### Table of density of states near the Fermi level, maximum atomic spin moment and degree of spin polarisation near the Fermi level for crystals of three elements

This table gathers calculated density of states near the Fermi level, maximum atomic spin moment and degree of spin polarisation near the Fermi level for 9 crystals of three elements. The calculations were done in SIESTA 5.4.2 with LDA. We took the crystal structures as relaxed beforehand with rVV10.

\begin{tabular}{lrrrr}
\hline
crystal & structure & DOS within 0.2 eV of the Fermi level (states/eV per atom) & max. spin moment of an atom (μB) & degree of spin polarisation (\%) \\
\hline
CoPd5I2 & I4/mmm & 1.404 & 2.3 & 55.0 \\
V2Pb2Te5 & P-3m1 & 0.835 & 2.2 & 92.5 \\
IrMoSe4 & P2/m & 0.806 & 1.1 & 23.1 \\
Pt2MoS6 & C2/m & 0.501 & 1.0 & 33.5 \\
VPt2S6 & C2/m & 0.477 & 1.1 & 93.8 \\
CrPS3 & C2/m & 0.372 & 2.7 & 16.3 \\
Mn2Pb2Te5 & P-3m1 & 0.358 & 3.9 & 72.7 \\
Cr2Pb2Te5 & P-3m1 & 0.317 & 3.3 & 64.7 \\
MnPSe3 & C2/m & 0.293 & 4.4 & 27.2 \\
\hline
\end{tabular}

The highest density of states near the Fermi level belongs to CoPd5I2 (1.404 states/eV per atom). The lowest density of states near the Fermi level belongs to MnPSe3 (0.293 states/eV per atom). As a rule of thumb for this table, the maximum atomic spin moment is smaller in crystals whose density of states near the Fermi level is higher. The tendency does not hold everywhere. Compare CoPd5I2 and Pt2MoS6: the density of states near the Fermi level is 1.404 states/eV per atom for CoPd5I2 and 0.501 states/eV per atom for Pt2MoS6, while the maximum atomic spin moment is 2.3 μB for CoPd5I2 and 1.0 μB for Pt2MoS6, so the maximum atomic spin moment of CoPd5I2 is larger.